**Calculated mean nearest-neighbour distance and density of crystals that contain copper**

The table below lists the mean nearest-neighbour distance and density of 14 crystals that contain copper, as calculated with LDA in SIESTA 5.4.2.

| crystal | mean nearest-neighbour distance (Å) | density (g/cm³) |
|---|---|---|
| CuPH4 (Cmmm) | 1.753 | 3.524 |
| ZnCuS2 (P-4m2) | 2.246 | 4.510 |
| Cu2BrCl (P-4m2) | 2.303 | 5.127 |
| CaCuSn2O4 (P4mm) | 2.102 | 5.934 |
| Cu3Ag2Se4 (P-43m) | 2.480 | 6.345 |
| CuAgHgSnSe4 (Aem2) | 2.481 | 6.541 |
| TiCu (P4/nmm) | 2.531 | 6.946 |
| InCuSn (Cm) | 2.653 | 8.124 |
| LiNi3Cu3Sn (Amm2) | 2.471 | 8.681 |
| Nb2CuAg (P4mm) | 2.701 | 9.447 |
| Al5CuAu4 (P-6m2) | 2.640 | 10.500 |
| CuRu3 (Pmm2) | 2.562 | 11.945 |
| Cu3Pt (Pmmm) | 2.500 | 13.400 |
| CuAu3 (Cu3Au type) | 2.790 | 17.688 |

CuAu3 stands at the upper end of the range, with a density of 17.688 g/cm³, and CuPH4 at the lower end, with 3.524 g/cm³. Crystals with a larger mean nearest-neighbour distance tend, on the whole, to have a higher density as well. One departure concerns InCuSn and Cu3Pt. With a mean nearest-neighbour distance of 2.653 Å, InCuSn exceeds Cu3Pt (2.500 Å), while its density, at 8.124 g/cm³, is lower than that of Cu3Pt, at 13.400 g/cm³. The comparison of CuAgHgSnSe4 with LiNi3Cu3Sn likewise departs from the trend. Here CuAgHgSnSe4 exhibits the larger mean nearest-neighbour distance (2.481 Å versus 2.471 Å), yet its density of 6.541 g/cm³ is lower than the 8.681 g/cm³ found for LiNi3Cu3Sn. As a rule, LDA yields volumes a little below measured values and, accordingly, densities a little above them.